Data for cerium-doped crystals: calculated change in volume per atom, gap between filled and empty levels and distance to the site's neighbours

Listed here are 7 cerium-doped crystals with their change in volume per atom, gap between filled and empty levels and distance to the site's neighbours. These are calculated values, obtained with r2SCAN in the unnamed code, not measurements.

```
crystal  crystal structure                      defect  change in volume (%)  gap between filled and empty levels (eV)  mean distance to neighbours (Å)
TiO2              P4_2/mnm  Ce-doped, cell of 24 atoms                  8.31                                      2.08                             2.21
Al2O3                 Pbcn  Ce-doped, cell of 40 atoms                  5.60                                      1.12                             2.29
SrTiO3    cubic perovskite  Ce-doped, cell of 40 atoms                  5.32                                      2.28                             2.13
CaF2              fluorite  Ce-doped, cell of 24 atoms                  4.08                                      0.00                             2.48
HfO2                P2_1/c  Ce-doped, cell of 24 atoms                  3.26                                      2.28                             2.27
Ta2O5                 C2/c  Ce-doped, cell of 42 atoms                  2.63                                      0.02                             2.23
Y2O3                  Ia-3  Ce-doped, cell of 40 atoms                  1.01                                      0.87                             2.38
```

The largest distance to the site's neighbours in the table belongs to Ce-doped CaF2 (2.48 Å). The smallest distance to the site's neighbours belongs to Ce-doped SrTiO3 (2.13 Å). As a rule, crystals with a larger gap between filled and empty levels have a smaller distance to the site's neighbours, though the tendency is not strict. One exception is Ce-doped Al2O3. Its gap between filled and empty levels is larger than that of Ce-doped Ta2O5 (1.12 eV against 0.02 eV), yet its distance to the site's neighbours is larger (2.29 Å against 2.23 Å).